## Maximum atomic spin moment, density of states near the Fermi level and outward shift of the neighbours: results for point defects in crystals that contain vanadium

Calculations with rev-vdW-DF2 in VASP gave maximum atomic spin moment, density of states near the Fermi level and outward shift of the neighbours for 7 point defects in crystals that contain vanadium, as tabulated below.

```
crystal,crystal structure,defect,max. spin moment of an atom (μB),DOS within 0.4 eV of the Fermi level (states/eV per atom),mean outward shift of neighbours (Å)
VCrTe2Se2,P-6m2,"Te-on-Cr antisite, cell of 24 atoms",1.2,0.73,0.21
VMoTe4,P-6m2,"V vacancy, cell of 23 atoms",0.0,0.44,0.03
VFeTe4,P-6m2,"Fe vacancy, cell of 23 atoms",0.8,0.72,0.00
VMoSe2S2,P3m1,"Mo vacancy, cell of 23 atoms",0.7,0.61,-0.02
VWS4,P-6m2,"S vacancy (next to 3 W), cell of 23 atoms",0.7,0.38,-0.04
VMoS4,P-6m2,"V-on-Mo antisite, cell of 24 atoms",0.7,0.44,-0.05
VMoTe3Se,P3m1,"Mo-on-Te antisite (site 3 of 3), cell of 24 atoms",0.8,0.62,-0.17
```

Of all entries, the Te-on-Cr antisite in VCrTe2Se2 shows the highest density of states near the Fermi level and the S vacancy in VWS4 the lowest: 0.73 states/eV per atom against 0.38 states/eV per atom. In most pairs of crystals, the one with the larger maximum atomic spin moment also has the higher density of states near the Fermi level. The tendency does not hold for the S vacancy in VWS4 and the V vacancy in VMoTe4. With maximum atomic spin moment values of 0.7 μB and 0.0 μB, the density of states near the Fermi level of the S vacancy in VWS4 is lower: 0.38 states/eV per atom against 0.44 states/eV per atom. The 3 crystals that contain selenium have a mean density of states near the Fermi level of 0.65 states/eV per atom. The others average 0.49 states/eV per atom.